Sheets that contain zirconium: minimum direct gap, electron affinity and ionisation energy

The table below lists minimum direct gap, electron affinity and ionisation energy for 13 sheets that contain zirconium. All values are calculated, using r2SCAN+rVV10 in VASP 6.6.1. Before these runs, the structures were relaxed with a different method, r2SCAN+D3(BJ).

<table>
<tr><th>crystal</th><th>form</th><th>minimum direct gap (eV)</th><th>electron affinity (eV)</th><th>ionisation energy (eV)</th></tr>
<tr><td>ZrMo2O8</td><td>single layer</td><td>3.808</td><td>5.5</td><td>9.19</td></tr>
<tr><td>Zr3Se2S4</td><td>single layer</td><td>1.777</td><td>5.2</td><td>6.48</td></tr>
<tr><td>ZrSn3S8</td><td>2 layers</td><td>1.453</td><td>5.9</td><td>6.97</td></tr>
<tr><td>ZrSnS4</td><td>2 layers</td><td>1.244</td><td>6.4</td><td>6.92</td></tr>
<tr><td>ZrHf3Se3S5</td><td>2 layers</td><td>1.087</td><td>5.2</td><td>6.24</td></tr>
<tr><td>ZrSe3</td><td>2 layers</td><td>0.957</td><td>5.0</td><td>5.62</td></tr>
<tr><td>ZrHf2Se6</td><td>2 layers</td><td>0.907</td><td>5.1</td><td>5.92</td></tr>
<tr><td>ZrHf2TiS8</td><td>3 layers</td><td>0.903</td><td>5.7</td><td>6.57</td></tr>
<tr><td>ZrHfSe4</td><td>single layer</td><td>0.872</td><td>5.1</td><td>5.95</td></tr>
<tr><td>ZrHf3Se8</td><td>2 layers</td><td>0.843</td><td>5.1</td><td>5.91</td></tr>
<tr><td>ZrHf4Se10</td><td>2 layers</td><td>0.837</td><td>5.1</td><td>5.90</td></tr>
<tr><td>Zr2HfTiSe8</td><td>single layer</td><td>0.427</td><td>5.4</td><td>5.79</td></tr>
<tr><td>Zr2TiSe6</td><td>2 layers</td><td>0.378</td><td>5.4</td><td>5.74</td></tr>
</table>

Ionisation energy and minimum direct gap tend to go together. Where the ionisation energy is higher, the minimum direct gap is usually larger too. ZrSe3 and ZrHf3Se8 are a counterexample. With 5.91 eV against 5.62 eV, ZrHf3Se8 has the higher ionisation energy. But its minimum direct gap is smaller: 0.843 eV, against 0.957 eV for ZrSe3. Another case is ZrSnS4 against Zr3Se2S4. With 6.92 eV against 6.48 eV, ZrSnS4 has the higher ionisation energy. Even so, its minimum direct gap is smaller: 1.244 eV for ZrSnS4 and 1.777 eV for Zr3Se2S4. The minimum direct gap ranges from 0.378 eV for Zr2TiSe6 to 3.808 eV for ZrMo2O8.